Listed below are 9 crystals that contain antimony with their longitudinal speed of sound, volume per atom and entropy at 298 K. All values were calculated with PET-OMAD-S in UPET.

\begin{tabular}{lrrr}
\hline
crystal & longitudinal speed of sound (km/s) & volume per atom (Å³) & entropy at 298 K (J/(K·mol of atoms)) \\
\hline
In2SbP (P3m1) & 3.860 & 29.7 & 39.2 \\
YScPt2Sb2 (P-4m2) & 4.354 & 22.1 & 37.0 \\
Ti3Sb (Pm-3n) & 4.963 & 17.1 & 32.3 \\
Sc4BiSb3 (Pm-3m) & 4.268 & 24.8 & 36.7 \\
LuYPt2Sb2 (P-4m2) & 4.000 & 22.9 & 39.9 \\
Ta6SnSb (Pm-3) & 4.340 & 18.0 & 38.0 \\
MgNiSb (half-Heusler) & 4.922 & 18.1 & 31.5 \\
PtSb2 (Pa-3) & 4.029 & 22.5 & 37.9 \\
YNiSb (half-Heusler) & 4.896 & 20.6 & 34.5 \\
\hline
\end{tabular}

The volume per atom is largest for In2SbP (29.7 Å³) and smallest for Ti3Sb (17.1 Å³). The longitudinal speed of sound and the volume per atom broadly run in opposite directions: the crystals with a higher longitudinal speed of sound mostly have a smaller volume per atom. An exception is seen with YNiSb and Ta6SnSb: YNiSb has the higher longitudinal speed of sound (4.896 km/s against 4.340 km/s), yet its volume per atom (20.6 Å³) is larger than that of Ta6SnSb (18.0 Å³).